**Data brief: band gaps of crystals that contain gallium**

Below are band gaps of 10 crystals that contain gallium. None of the values is measured. They were computed in VASP with PBE. These calculations start from structures relaxed with PBEsol. The mean atomic mass is not a calculated result. It follows from the formula.

<table>
<tr><th>crystal</th><th>structure</th><th>mean atomic mass (u)</th><th>band gap (eV)</th></tr>
<tr><td>Al3GaO6</td><td>R3</td><td>25</td><td>4.8</td></tr>
<tr><td>Al4GaIn2BN8</td><td>Cm</td><td>33</td><td>2.0</td></tr>
<tr><td>Ga2O3</td><td>R-3c</td><td>37</td><td>2.7</td></tr>
<tr><td>AlGaS3</td><td>Cm</td><td>39</td><td>1.4</td></tr>
<tr><td>NaAlGa</td><td>P4/nmm</td><td>40</td><td>0.0</td></tr>
<tr><td>AlGa4As3P2</td><td>I-4m2</td><td>59</td><td>1.3</td></tr>
<tr><td>Ga2InAg3C3</td><td>P-62m</td><td>68</td><td>0.0</td></tr>
<tr><td>Ga2In4Sb5P</td><td>P3m1</td><td>103</td><td>0.0</td></tr>
<tr><td>Ga3In2Sb5</td><td>R3m</td><td>105</td><td>0.0</td></tr>
<tr><td>Ga2Pb2Te5</td><td>Cm</td><td>132</td><td>0.0</td></tr>
</table>

The mean atomic mass and the band gap tend to move in opposite directions. Crystals with a higher mean atomic mass mostly have a smaller band gap. The trend fails for Ga2O3 and Al4GaIn2BN8. By mean atomic mass, Ga2O3 is ahead: 37 u against 33 u. By band gap, the result is larger for Ga2O3: 2.7 eV against 2.0 eV.